Table of band gap and electron affinity for sheets that contain selenium

The table below contains 19 sheets that contain selenium, together with their band gap and electron affinity as calculated in CP2K 2026.2 with PBE. All calculations use crystal structures that had previously been relaxed with PBEsol.

| crystal | band gap (eV) | electron affinity (eV) |
|---|---|---|
| Al6Se5S | 2.07 | 3.88 |
| GaSe | 1.91 | 3.61 |
| Ga2InSe3 | 1.81 | 3.80 |
| GaIn2Se3 | 1.81 | 3.91 |
| GaIn5Se6 | 1.68 | 4.02 |
| Al4Te2SeS | 1.68 | 4.03 |
| InSe | 1.59 | 4.06 |
| Al7GaTe4Se4 | 1.53 | 3.62 |
| NbSeSI2 | 1.38 | 3.65 |
| Sc6Te2Se3S4 | 1.23 | 4.94 |
| Ga2In4TeSe5 | 1.18 | 4.33 |
| Zr3SeS5 | 0.96 | 5.41 |
| Bi2Te2Se | 0.93 | 3.76 |
| Sb4Se5S | 0.51 | 4.88 |
| ZrHf3Se7S | 0.49 | 5.14 |
| In4Se5S | 0.47 | 5.73 |
| ZrSe2 | 0.38 | 5.24 |
| Hf3SnSe7S | 0.23 | 5.61 |
| HfTiSe2S2 | 0.00 | 5.53 |

Among these crystals, the band gap of Al6Se5S is the largest, at 2.07 eV. That of HfTiSe2S2 is the smallest, at 0.00 eV. In most cases, the crystals with a larger electron affinity are those with a smaller band gap. An exception is found in InSe and Bi2Te2Se: although the electron affinity of InSe is larger (4.06 eV against 3.76 eV), its band gap is larger than that of Bi2Te2Se (1.59 eV against 0.93 eV). Although the electron affinity of Ga2InSe3 (3.80 eV) is close to that of Bi2Te2Se (3.76 eV), their band gap differs clearly: 1.81 eV against 0.93 eV. For the 3 crystals that contain hafnium, the band gap averages 0.24 eV. The other crystals average 1.32 eV.